Effective electron mass, minimum direct gap and mean nearest-neighbour distance across crystals that contain zinc

Let me start with what is in the table: 10 crystals that contain zinc and their effective electron mass, minimum direct gap and mean nearest-neighbour distance, each value from a VASP 6.6.1 calculation with PBEsol. These are calculations, so they do not show whether every crystal here can be made. A few exist only on paper.

```
crystal,structure,electron mass (mₑ),minimum direct gap (eV),mean nearest-neighbour distance (Å)
Sc3Zn2AlO8,R-3m,0.38,3.203,1.98
La2ZnSnO6,R-3,0.54,3.022,2.12
ZnAl3GaCdO8,R3m,0.29,2.816,1.95
Zn3SeS2,Imm2,0.14,1.707,2.34
MgZnGa2In2O8,Pm,0.22,1.622,1.99
Ca2Zn2SeS3,P3m1,0.18,1.437,2.43
Zn3Se2S,I-4m2,0.11,1.436,2.39
Zn6TeSe3S2,Cm,0.11,1.063,2.39
Zn2Cd3TeS4,I-4m2,0.10,0.548,2.45
SrHf2ZnO6,P4/mmm,0.28,0.535,2.19
```

Of all the crystals here, La2ZnSnO6 gives the largest effective electron mass, 0.54 mₑ, and Zn2Cd3TeS4 the smallest effective electron mass, 0.10 mₑ. As a rough rule in this table, a larger effective electron mass goes along with a smaller mean nearest-neighbour distance, with some exceptions. Not every pair fits. With 0.54 mₑ, La2ZnSnO6 has a larger effective electron mass than ZnAl3GaCdO8 (0.29 mₑ), and still its mean nearest-neighbour distance of 2.12 Å is larger than that of ZnAl3GaCdO8, 1.95 Å. If we take just the 5 crystals that contain sulfur, their effective electron mass averages 0.13 mₑ, against 0.34 mₑ for the other crystals.